Change in volume per atom, distance to the site's neighbours, maximum atomic spin moment and density of states near the Fermi level of nitrogen-doped crystals: calculated values

Below, 6 nitrogen-doped crystals are listed together with their change in volume per atom, distance to the site's neighbours, maximum atomic spin moment and density of states near the Fermi level, which were obtained from r2SCAN calculations in the unnamed plane-wave code.

| crystal | crystal structure | defect | change in volume (%) | mean distance to neighbours (Å) | max. spin moment of an atom (μB) | DOS within 0.4 eV of the Fermi level (states/eV per atom) |
|---|---|---|---|---|---|---|
| Mg6ZnCrO8 | P4/mmm | N-doped, cell of 32 atoms | -0.4 | 2.0596 | 2.8 | 0.03 |
| SrRuO3 | Imma | N-doped, cell of 30 atoms | 0.0 | 1.7826 | 1.2 | 0.29 |
| CaIrO3 | Cmcm | N-doped, cell of 30 atoms | 0.2 | 1.9070 | 0.5 | 0.30 |
| TiV3O8 | Cmmm | N-doped, cell of 24 atoms | 2.7 | 1.9466 | 1.0 | 0.24 |
| La3Ni2O6 | I4/mmm | N-doped, cell of 33 atoms | 2.2 | 2.3260 | 1.3 | 0.15 |
| CaRuO3 | Pnma | N-doped, cell of 40 atoms | 0.0 | 1.7738 | 1.2 | 0.28 |

The lowest density of states near the Fermi level was calculated for N-doped Mg6ZnCrO8 and the highest for N-doped CaIrO3, with values of 0.03 states/eV per atom and 0.30 states/eV per atom respectively. Where the density of states near the Fermi level is higher, the maximum atomic spin moment is mostly smaller. An exception is found in N-doped SrRuO3 and N-doped TiV3O8: the density of states near the Fermi level of N-doped SrRuO3 is higher (0.29 states/eV per atom against 0.24 states/eV per atom), yet its maximum atomic spin moment is larger (1.2 μB against 1.0 μB).